### The density, formation energy and mean nearest-neighbour distance of crystals that contain nitrogen from calculation

Below are the density, formation energy and mean nearest-neighbour distance of 13 crystals that contain nitrogen, obtained from PET-MAD-S 1.6 calculations in UPET. The mean atomic mass is independent of the calculations, being determined by the formula.

| crystal | structure | density (g/cm³) | formation energy (eV/atom) | mean nearest-neighbour distance (Å) | mean atomic mass (u) |
|---|---|---|---|---|---|
| ZrHf4N5 | Immm | 12.38 | −1.927 | 2.25 | 87.52 |
| Hf2NbN3 | P-3m1 | 11.94 | −1.683 | 2.22 | 81.98 |
| Zr2HfN3 | P2/m | 9.30 | −1.960 | 2.27 | 67.16 |
| LuYN2 | P-3m1 | 8.70 | −2.063 | 2.40 | 72.97 |
| TiMo3N4 | P-6m2 | 8.19 | −0.851 | 2.14 | 48.97 |
| AlMoN2 | R-3m | 6.93 | −0.891 | 2.04 | 37.74 |
| ScGa2InN4 | R-3m | 6.93 | −0.611 | 2.17 | 44.41 |
| Ga5Sb2AsN2 | C2 | 6.01 | −0.150 | 2.16 | 69.51 |
| In3As2N | P3m1 | 5.93 | −0.083 | 2.40 | 84.72 |
| ZnGeN2 | P2_1/c | 5.77 | −0.293 | 1.89 | 41.51 |
| Sr2HN | R-3m | 3.99 | −0.779 | 2.65 | 47.56 |
| Al4Ga2As3P2N | Cm | 3.84 | −0.538 | 2.24 | 45.67 |
| Sr2N | R-3m | 3.58 | −0.696 | 2.61 | 63.08 |

Ordered by density, the crystals fall roughly into the reverse order of formation energy. Ga5Sb2AsN2 is an exception: its density is higher than that of Sr2N (6.01 g/cm³ against 3.58 g/cm³), yet its formation energy is higher (−0.150 eV/atom against −0.696 eV/atom). The same irregularity appears for In3As2N relative to Al4Ga2As3P2N: a higher density of 5.93 g/cm³, compared with 3.84 g/cm³, goes with a higher formation energy of −0.083 eV/atom, compared with −0.538 eV/atom. In3As2N has the highest formation energy in the table, at −0.083 eV/atom, and LuYN2 the lowest, at −2.063 eV/atom. The 3 crystals that contain hafnium have a mean formation energy of −1.857 eV/atom, the others one of −0.696 eV/atom.